In the following table I have gathered the densities of states near the Fermi level of 11 crystals of space group C2/m that contain copper, which were obtained from PBE calculations carried out in SIESTA. The column for mean atomic mass follows from the formula alone and is therefore not a calculated result.

```
crystal     mean atomic mass (u)  DOS within 0.2 eV of the Fermi level (states/eV per atom)
Zn2CuSnO4                  47.13                                                      0.205
AlCu                       45.26                                                      0.212
Al5NiCu4                   44.78                                                      0.248
Al2CuAg2                   66.65                                                      0.271
Cu6Pt                      82.34                                                      0.318
CaLaCu4Ge4                 72.37                                                      0.329
AlCo2CuO4                  34.05                                                      0.354
Al6Cu                      32.21                                                      0.375
NiCu6                      62.85                                                      0.434
InCuTe2                   108.39                                                      0.653
V2Co3Cu3                   58.67                                                      0.670
```

Comparing the density of states near the Fermi level with the mean atomic mass, no clear relation between the two can be seen for these crystals.